Table of maximum atomic spin moment, defect formation energy and gap between filled and empty levels: point defects in crystals that contain tantalum

The table below lists the maximum atomic spin moment, defect formation energy and gap between filled and empty levels of 7 point defects in crystals that contain tantalum, all calculated with PBEsol in VASP.

```
crystal,crystal structure,defect,max. spin moment of an atom (μB),defect formation energy (eV),gap between filled and empty levels (eV)
NaLiTa2O6,R3,"Ta vacancy (site 1 of 2), cell of 39 atoms",0.3,17.3,0.76
LaYTa2O8,C2,"Ta vacancy (site 2 of 2), cell of 23 atoms",0.3,13.1,0.45
Ta2O5,C2/c,"Ta vacancy, cell of 27 atoms",0.3,13.3,0.83
Sc2TaNbO8,P2,"Nb interstitial, cell of 25 atoms",0.5,3.4,0.00
Na2TaNbO6,C2,"Nb interstitial, cell of 31 atoms",0.5,3.3,0.43
NaLiTaNbO6,R3,"Ta vacancy, cell of 39 atoms",0.8,17.1,0.00
LuTaO4,P2/c,"Ta vacancy, cell of 23 atoms",0.9,17.4,0.00
```

There is a general trend in the table for the maximum atomic spin moment to be smaller where the gap between filled and empty levels is larger. If you split the table, the 3 crystals that contain niobium come to a mean gap between filled and empty levels of 0.14 eV, compared with 0.51 eV for the rest.

All defects here carry no charge. Their energies refer to atoms exchanged with the pure elements.